This table holds calculated values of the densities for 20 crystals that contain cobalt, obtained with PBEsol in GPAW 26.7.0. Unlike the other values, the mean atomic mass follows from the formula and requires no calculation.

```
crystal               mean atomic mass (u)  density (g/cm³)
K3CoF6 (Fm-3m)                        29.0            2.899
Cs6ZnCoCl10 (I-42m)                   70.9            3.554
Cr2CoO4 (spinel)                      32.4            5.263
AlCo (P-3m1)                          43.0            5.568
Mn3Al6CoCu2 (P4/mmm)                  42.7            5.665
Co2NCl (P-4m2)                        41.8            5.683
Co2GeSeS2 (P2_1)                      55.6            6.577
CoAsS (Pca2_1)                        55.3            6.597
Co2Ni2Si3Ge (Pm)                      49.0            6.790
MnCoB2 (Pmn2_1)                       33.9            7.156
SrZrCo4Ge4 (C2/m)                     70.5            7.623
CeCo2Ge2 (I4/mmm)                     80.6            8.463
CoRuSiGe (P4mm)                       65.2            8.504
NbCo (WC type)                        75.9            9.092
CoNiSn (P3m1)                         78.8            9.841
HfCo3B2 (P6/mmm)                      62.8           10.440
NbCoAgRu (Pmmm)                       90.2           10.627
Hf3Zn2Ga3Co (P-6)                    103.8           10.701
CoNiAu2Sn4 (P2/m)                    123.3           10.737
CoW4P (P4/mcc)                       137.5           16.553
```

Where the density is higher, the mean atomic mass is mostly higher too. An exception is MnCoB2: its density of 7.156 g/cm³ is higher than that of Cs6ZnCoCl10 (3.554 g/cm³), while its mean atomic mass of 33.9 u is lower than that of Cs6ZnCoCl10 (70.9 u). Although the atoms of Cs6ZnCoCl10 are heavier than those of MnCoB2, Cs6ZnCoCl10 has the lower density. The volume per atom explains this: 33.1 Å³ for Cs6ZnCoCl10 against 7.9 Å³ for MnCoB2. HfCo3B2 and CeCo2Ge2 form a further exception: HfCo3B2 has the higher density (10.440 g/cm³ against 8.463 g/cm³), yet its mean atomic mass of 62.8 u is lower than the 80.6 u of CeCo2Ge2. Heavier atoms alone would make CeCo2Ge2 denser than HfCo3B2. The larger room they take up, 15.8 Å³ per atom compared with 10.0 Å³, reverses this and makes CeCo2Ge2 the less dense of the two. CoW4P has the highest density in the table, 16.553 g/cm³, and K3CoF6 has the lowest, 2.899 g/cm³.

These results say nothing about whether each crystal can actually be synthesised. Some exist only as computed structures.